## Volume per atom, minimum optical phonon frequency, elastic constant C12 and maximum zone-centre phonon frequency without LO shift of crystals that contain carbon

This table covers 12 crystals that contain carbon. For each crystal it gives the volume per atom, minimum optical phonon frequency, elastic constant C12 and maximum zone-centre phonon frequency without LO shift. The values come from calculations with PET-OMat-S, run in UPET 0.3.1.

| crystal | structure | volume per atom (Å³) | min. optical phonon at Γ (cm⁻¹) | C12 (GPa) | max. phonon at Γ, no LO shift (cm⁻¹) |
|---|---|---|---|---|---|
| VBC | P-6m2 | 7.7 | 232 | 194.28 | 1029 |
| Ta2Nb3V2C7 | R3m | 10.7 | 67 | 168.39 | 655 |
| Hf3V2CN4 | R3m | 10.8 | 79 | 149.26 | 634 |
| TaNbCN | R-3m | 11.2 | 71 | 192.17 | 696 |
| Nb2Cr2CN | P4mm | 11.6 | 146 | 210.89 | 602 |
| Hf4NbC5 | I4/mmm | 12.3 | 91 | 149.59 | 626 |
| NbSiC2 | P-4m2 | 12.5 | 202 | 90.72 | 700 |
| Mn4Sn2CN | P-3m1 | 12.6 | 60 | 104.77 | 563 |
| ZrTaSiC | R3m | 15.1 | 133 | 118.23 | 619 |
| Nb4GeC3 | P-43m | 16.6 | 75 | 134.29 | 601 |
| BaV2C2 | P4mm | 18.4 | 27 | 78.30 | 675 |
| Hf4As4C | I4/mmm | 25.9 | 21 | 76.39 | 348 |

As a rule, a larger volume per atom goes with a lower elastic constant C12 in this table. Compare Nb2Cr2CN with Ta2Nb3V2C7. The volume per atom is larger for Nb2Cr2CN (11.6 Å³ against 10.7 Å³). The elastic constant C12 is higher for Nb2Cr2CN (210.89 GPa against 168.39 GPa). This runs against the tendency. Another counterexample involves Nb4GeC3 and NbSiC2. Of the two, Nb4GeC3 has the larger volume per atom: 16.6 Å³, while NbSiC2 has 12.5 Å³. Still, Nb4GeC3 has an elastic constant C12 of 134.29 GPa, which is higher than the 90.72 GPa of NbSiC2. Nb2Cr2CN has the highest elastic constant C12 in the table, at 210.89 GPa. Hf4As4C has the lowest, at 76.39 GPa.